Calculated c-axis product of resistivity and mean free path and density for crystals of two elements

This table lists c-axis product of resistivity and mean free path and density for 11 crystals of two elements, all calculated with optB86b-vdW in VASP.

```json
[
  {"crystal": "AgRh (P4/mmm)", "c-axis product of resistivity and mean free path (×10⁻¹⁶ Ω m²)": 8.32, "density (g/cm³)": 11.3},
  {"crystal": "MoB2 (P6/mmm)", "c-axis product of resistivity and mean free path (×10⁻¹⁶ Ω m²)": 4.64, "density (g/cm³)": 7.4},
  {"crystal": "ZnNi (P4/mmm)", "c-axis product of resistivity and mean free path (×10⁻¹⁶ Ω m²)": 6.46, "density (g/cm³)": 8.7},
  {"crystal": "CuIr (P4/mmm)", "c-axis product of resistivity and mean free path (×10⁻¹⁶ Ω m²)": 5.67, "density (g/cm³)": 16.0},
  {"crystal": "AlNi (CsCl type)", "c-axis product of resistivity and mean free path (×10⁻¹⁶ Ω m²)": 7.37, "density (g/cm³)": 6.0},
  {"crystal": "NiW (P4/mmm)", "c-axis product of resistivity and mean free path (×10⁻¹⁶ Ω m²)": 10.65, "density (g/cm³)": 15.3},
  {"crystal": "WSi2 (I4/mmm)", "c-axis product of resistivity and mean free path (×10⁻¹⁶ Ω m²)": 41.54, "density (g/cm³)": 9.8},
  {"crystal": "NbIr (P4/mmm)", "c-axis product of resistivity and mean free path (×10⁻¹⁶ Ω m²)": 6.14, "density (g/cm³)": 14.9},
  {"crystal": "NiCu (P4/mmm)", "c-axis product of resistivity and mean free path (×10⁻¹⁶ Ω m²)": 9.10, "density (g/cm³)": 9.2},
  {"crystal": "VB2 (P6/mmm)", "c-axis product of resistivity and mean free path (×10⁻¹⁶ Ω m²)": 6.27, "density (g/cm³)": 5.1},
  {"crystal": "TaB2 (P6/mmm)", "c-axis product of resistivity and mean free path (×10⁻¹⁶ Ω m²)": 5.81, "density (g/cm³)": 12.2}
]
```

The range of c-axis product of resistivity and mean free path runs from 4.64 ×10⁻¹⁶ Ω m² for MoB2 up to 41.54 ×10⁻¹⁶ Ω m² for WSi2. Between density and c-axis product of resistivity and mean free path there's no clear relation in this table.